## Overview of oxygen vacancies with calculated maximum gap near the Fermi level, maximum shift of a host atom and outward shift of the neighbours

We calculate the maximum gap near the Fermi level, maximum shift of a host atom and outward shift of the neighbours of 10 oxygen vacancies with PBE, using the unnamed plane-wave code, and collect the values in the table below.

```
crystal    crystal structure                                     defect  max. gap near the Fermi level (eV)  max. shift of a host atom (Å)  mean outward shift of neighbours (Å)
Mg2ZnCdO4                 Cm  O vacancy (site 2 of 8), cell of 31 atoms                                 1.0                            0.5                                   0.0
MgTi2GeO6                 R3  O vacancy (3-fold site), cell of 39 atoms                                 1.1                            0.5                                   0.1
NaLiI6O16                P-4  O vacancy (site 2 of 4), cell of 23 atoms                                 1.7                            0.5                                  -0.1
ZnO              zinc blende                O vacancy, cell of 31 atoms                                 1.7                            0.2                                  -0.2
MgZn2O3                   Cm  O vacancy (site 2 of 6), cell of 35 atoms                                 1.8                            0.2                                  -0.1
Mg4Zn3O7                C2/m  O vacancy (site 4 of 4), cell of 55 atoms                                 1.8                            0.5                                  -0.1
BaO                NiAs type                O vacancy, cell of 35 atoms                                 2.2                            0.1                                   0.1
Hf3GeO8                   C2  O vacancy (site 2 of 4), cell of 23 atoms                                 2.5                            0.2                                  -0.2
Sc2O3                   C2/m  O vacancy (site 1 of 5), cell of 44 atoms                                 2.6                            0.1                                   0.0
ZnSiO3                  C2/m  O vacancy (2-fold site), cell of 29 atoms                                 2.7                            0.1                                  -0.1
```

Ranking the crystals by maximum shift of a host atom and by maximum gap near the Fermi level gives broadly opposite orders, with a larger maximum shift of a host atom usually meaning a smaller maximum gap near the Fermi level. The tendency does not hold between the O vacancy in Mg4Zn3O7 and the O vacancy in ZnO: the maximum shift of a host atom is 0.5 Å for the O vacancy in Mg4Zn3O7 and 0.2 Å for the O vacancy in ZnO, but the maximum gap near the Fermi level is 1.8 eV for the O vacancy in Mg4Zn3O7 and 1.7 eV for the O vacancy in ZnO, so the O vacancy in Mg4Zn3O7 has the larger maximum gap near the Fermi level. The 4 crystals that contain magnesium have a mean maximum gap near the Fermi level of 1.4 eV, the others a mean of 2.2 eV.